Calculated volume per atom and density are given for 10 crystals of two elements. The calculations were done with PBE in VASP. Unlike the other columns, the mean atomic mass is taken from the formula. No calculation is needed for it.

```
crystal  structure  mean atomic mass (u)  volume per atom (Å³)  density (g/cm³)
Ba2Na     I4_1/amd                 99.22                 58.01            2.840
NaI           Cmcm                 74.95                 38.80            3.207
Al6W        P6/mmm                 49.39                 34.18            2.400
BiTe3         R-3m                147.94                 33.58            7.316
Ir4Mo        Pm-3m                172.97                 20.37           14.101
Ta4In       I4/mmm                167.72                 18.89           14.745
SiAs3        Pm-3n                 63.21                 18.78            5.589
TiTa2         Immm                136.59                 18.09           12.541
Ti4C        P6/mmm                 40.70                 16.57            4.078
Li3H2         P321                  4.57                 10.33            0.734
```

Of all entries, the density of Ta4In is highest (14.745 g/cm³). That of Li3H2 is lowest (0.734 g/cm³). Crystals with a higher mean atomic mass mostly have a higher density as well. This is a tendency, not a strict rule.

Against this tendency, the density of Ba2Na (2.840 g/cm³) is lower than that of SiAs3 (5.589 g/cm³), although Ba2Na has a higher mean atomic mass (99.22 u against 63.21 u). Ba2Na is less dense than SiAs3, although its atoms are heavier. This is explained by the room they take up. The volume per atom is 58.01 Å³ for Ba2Na, against 18.78 Å³ for SiAs3. Since density is mean atomic mass divided by volume per atom, the larger volume accounts for the difference.